For 6 titanium-doped crystals, the table gives the substitution energy and gap between filled and empty levels. The values come from calculations with PBE+D3(BJ), carried out in VASP.

```json
[
  {"crystal": "Sb2SeSI2", "crystal structure": "P2_1/m", "defect": "Ti-doped, cell of 24 atoms", "substitution energy (eV)": -1.24, "gap between filled and empty levels (eV)": 0.051},
  {"crystal": "BiSb3Te6", "crystal structure": "Cm", "defect": "Ti-doped, cell of 30 atoms", "substitution energy (eV)": -0.92, "gap between filled and empty levels (eV)": 0.000},
  {"crystal": "PtSeS", "crystal structure": "P3m1", "defect": "Ti-doped, cell of 24 atoms", "substitution energy (eV)": -1.86, "gap between filled and empty levels (eV)": 0.157},
  {"crystal": "HfPtSnSe6", "crystal structure": "P3m1", "defect": "Ti-doped, cell of 36 atoms", "substitution energy (eV)": -1.90, "gap between filled and empty levels (eV)": 0.000},
  {"crystal": "Hf3Se5S", "crystal structure": "P3m1", "defect": "Ti-doped, cell of 36 atoms", "substitution energy (eV)": 1.02, "gap between filled and empty levels (eV)": 0.097},
  {"crystal": "Sn2SeS3", "crystal structure": "P3m1", "defect": "Ti-doped, +1% biaxial strain in the (0001) plane, cell of 24 atoms", "substitution energy (eV)": -1.75, "gap between filled and empty levels (eV)": 0.128}
]
```

In these data, the gap between filled and empty levels and the substitution energy appear unrelated.